### Crystals that contain aluminium: Fermi velocity, density, mean nearest-neighbour distance and formation energy

Here are 10 crystals that contain aluminium. The Fermi velocity, density, mean nearest-neighbour distance and formation energy in each row come from PBEsol calculations run in SIESTA 5.4.2.

\begin{tabular}{lrrrr}
\hline
crystal & mean Fermi velocity (×10⁵ m/s) & density (g/cm³) & mean nearest-neighbour distance (Å) & formation energy (eV/atom) \\
\hline
Al2NiPt (Heusler) & 7.93 & 9.666 & 2.58 & -0.83 \\
ScAlCdPt (F-43m) & 5.02 & 9.097 & 2.82 & -0.58 \\
NbAlCuAg (P4mm) & 6.47 & 8.085 & 2.63 & -0.12 \\
InAlSb2 (C222) & 10.29 & 6.336 & 2.87 & 0.00 \\
TiAlCoCu (P4mm) & 3.03 & 6.475 & 2.50 & -0.38 \\
AlPd3 (Cu3Au type) & 3.53 & 10.057 & 2.72 & -0.63 \\
AlAgTe2 (P-3m1) & 5.12 & 6.615 & 2.87 & -0.17 \\
AlCuO2 (R3m) & 1.26 & 4.618 & 1.83 & -1.70 \\
TiAl2W (Pmmm) & 4.18 & 7.705 & 2.71 & -0.22 \\
AlCuRu (I4mm) & 2.92 & 8.196 & 2.54 & -0.15 \\
\hline
\end{tabular}

Al2NiPt and AlCuRu have nearly the same mean nearest-neighbour distance, 2.58 Å and 2.54 Å, but clearly different Fermi velocities: 7.93 ×10⁵ m/s against 2.92 ×10⁵ m/s. Crystals with a larger mean nearest-neighbour distance mostly have a higher Fermi velocity too. ScAlCdPt and Al2NiPt go against this. ScAlCdPt has the larger mean nearest-neighbour distance, 2.82 Å to 2.58 Å, while its Fermi velocity of 5.02 ×10⁵ m/s is lower than the 7.93 ×10⁵ m/s of Al2NiPt.